The following entries cover 13 crystals of space group P4/mmm. Their density and volume per atom are calculated values, obtained with rigid-ion Morse in LAMMPS 22 Jul 2025. The column of mean atomic mass is fixed by the formula of each crystal and is not a computed result.

| crystal | density (g/cm³) | mean atomic mass (u) | volume per atom (Å³) |
|---|---|---|---|
| MgNiO2 | 5.10 | 28.7 | 9.36 |
| TiZn2SiO6 | 4.96 | 30.3 | 10.14 |
| Sr2SiGeO6 | 5.70 | 37.2 | 10.83 |
| Mg2TiSnO6 | 4.33 | 31.1 | 11.94 |
| BaCaTi2O6 | 5.06 | 36.9 | 12.11 |
| BaSr2Ti3O9 | 5.39 | 40.0 | 12.32 |
| LiAlSn2O6 | 4.94 | 36.7 | 12.35 |
| Ba2CaTi3O9 | 5.40 | 40.2 | 12.35 |
| CaMnO2 | 4.21 | 31.8 | 12.52 |
| BaSc2ZrO6 | 5.23 | 41.4 | 13.15 |
| Ba4SrSn5O15 | 7.01 | 58.8 | 13.93 |
| Ba3ZrSn2O9 | 6.85 | 59.0 | 14.31 |
| SrCaO2 | 4.32 | 39.9 | 15.34 |

- On the whole, the mean atomic mass is higher where the volume per atom is larger.
- One exception is CaMnO2: its volume per atom of 12.52 Å³ is larger than the 10.83 Å³ of Sr2SiGeO6, but its mean atomic mass, 31.8 u, is lower than that of Sr2SiGeO6, 37.2 u.
- At one end of the range stands SrCaO2, with a volume per atom of 15.34 Å³. At the other stands MgNiO2, with 9.36 Å³.